Table of electron affinity, ionisation energy and band gap: films with (001) faces

We calculated electron affinity, ionisation energy and band gap for 11 films with (001) faces with PBE+D3(BJ), running CP2K. The values follow. Relaxation of the structures was done earlier, with PBEsol.

| crystal | crystal structure | film | electron affinity (eV) | ionisation energy (eV) | band gap (eV) |
|---|---|---|---|---|---|
| LiAgF4(001) | P2_1/c | 4.0 Å | 6.768 | 8.45 | 1.7 |
| SiGeO4(001) | P2_1/c | 4.7 Å | 4.013 | 8.27 | 4.3 |
| GeSnO4(001) | P-42_1m | 6.1 Å | 6.433 | 7.81 | 1.4 |
| Ge2SnO6(001) | C2/c | 10.6 Å | 6.131 | 7.25 | 1.1 |
| Al2O3(001) | C2/m | 21.9 Å | 3.867 | 6.77 | 2.9 |
| Ge3Sn(001) | C2/m | 7.2 Å, H-capped | 3.811 | 4.88 | 1.1 |
| Cd2P3I(001) | C2/c | 7.4 Å | 4.525 | 4.76 | 0.2 |
| Sn(001) | diamond | 16.4 Å, H-capped | 4.184 | 4.44 | 0.3 |
| KSbO2(001) | C2/c | 6.9 Å | 2.526 | 4.42 | 1.9 |
| SrH2(001) | – | 14 Å, H at the surface | 1.180 | 4.20 | 3.0 |
| Mg3Zn2O5(001) | Immm | 7.5 Å | 3.102 | 4.06 | 1.0 |

LiAgF4(001) has the highest ionisation energy in the table, 8.45 eV. The lowest belongs to Mg3Zn2O5(001), with 4.06 eV. As a rule, though not in every case, the crystals with a higher ionisation energy also have a larger electron affinity. The tendency fails for SiGeO4(001) and Ge2SnO6(001): ionisation energy 8.27 eV against 7.25 eV, electron affinity 4.013 eV against 6.131 eV. The crystal with the higher ionisation energy, SiGeO4(001), has the smaller electron affinity.